The table below covers 11 films with (001) faces and gives the density of states near the Fermi level, work function and mean nearest-neighbour distance of each. PBEsol calculations in the unnamed plane-wave code supply every value.

| crystal | crystal structure | film | DOS within 0.2 eV of the Fermi level (states/eV per atom) | work function (eV) | mean nearest-neighbour distance (Å) |
|---|---|---|---|---|---|
| LaY(001) | – | 10 Å, La at the surface | 1.76 | 2.863 | 3.5168 |
| TaNbW(001) | – | 10 Å, Ta at the surface | 1.07 | 4.143 | 2.7192 |
| YNi(001) | Pnma | 10.8 Å | 0.63 | 3.169 | 2.5859 |
| TiCu6Sn(001) | – | 10 Å, Ti at the surface | 0.73 | 3.796 | 2.5209 |
| Mn2Fe3(001) | C2/m | 8.8 Å | 1.15 | 4.122 | 2.3912 |
| Ni3PtSi4(001) | – | 9 Å, Pt at the surface | 0.32 | 4.925 | 2.3404 |
| NiSi(001) | P2_13 | 8.9 Å | 0.31 | 4.800 | 2.3076 |
| Ni4PtSi5(001) | – | 14 Å, Pt at the surface | 0.33 | 4.705 | 2.2763 |
| TiC(001) | rock salt | 12.9 Å | 0.14 | 4.603 | 2.1079 |
| CsSeO4(001) | I4_1/amd | 3.6 Å | 1.55 | 7.366 | 1.9437 |
| CrB(001) | Cmcm | 15.9 Å | 0.71 | 4.821 | 1.9418 |

CsSeO4(001) has the largest work function in the table, at 7.366 eV, and LaY(001) has the smallest, at 2.863 eV. A larger mean nearest-neighbour distance generally goes with a smaller work function in this table.

Compare Ni3PtSi4(001) with TiC(001): Ni3PtSi4(001) has a larger mean nearest-neighbour distance (2.3404 Å against 2.1079 Å), and still its work function is larger (4.925 eV against 4.603 eV). The mean nearest-neighbour distance of TaNbW(001) (2.7192 Å) is larger than that of TiCu6Sn(001) (2.5209 Å), and still the work function of TaNbW(001), 4.143 eV, is larger than the 3.796 eV of TiCu6Sn(001). This pair also runs against the tendency. CsSeO4(001) and CrB(001) have nearly the same mean nearest-neighbour distance (1.9437 Å and 1.9418 Å) but clearly different work functions (7.366 eV and 4.821 eV).